### Films that contain indium compared by mean nearest-neighbour distance and band gap

Each row gives the calculated mean nearest-neighbour distance and band gap of one of 11 films that contain indium (r2SCAN, the unnamed code).

```
crystal            crystal structure    film  mean nearest-neighbour distance (Å)  band gap (eV)
In2PN(11-20)                    P3m1   5.8 Å                                 2.21           0.79
In2Ir(110)              antifluorite   6.7 Å                                 2.71           0.00
Al2In2CoAu(11-20)               R-3m   6.3 Å                                 2.49           0.00
InMo3Te3(0001)                P6_3/m   4.6 Å                                 2.71           0.00
InNi3(0001)                 P6_3/mmc   8.3 Å                                 2.50           0.00
Sc2InN3(10-10)                 P-3m1   8.4 Å                                 2.08           0.42
La3In(111)                Cu3Au type   8.8 Å                                 3.41           0.00
Y3In2N5(11-20)                  R-3m   3.4 Å                                 2.14           0.85
In2O3(0001)                     R-3c  14.8 Å                                 2.09           1.80
Ga2InAsP2(010)                  Imm2   6.0 Å                                 2.40           0.25
InSn(010)                       C2/m   6.7 Å                                 3.15           0.00
```

At the extremes of mean nearest-neighbour distance stand La3In(111) with 3.41 Å and Sc2InN3(10-10) with 2.08 Å. Broadly, mean nearest-neighbour distance and band gap run opposite, so a larger mean nearest-neighbour distance usually means a smaller band gap. Y3In2N5(11-20) goes against this: its mean nearest-neighbour distance is larger than that of Sc2InN3(10-10) (2.14 Å against 2.08 Å), yet its band gap is larger (0.85 eV against 0.42 eV).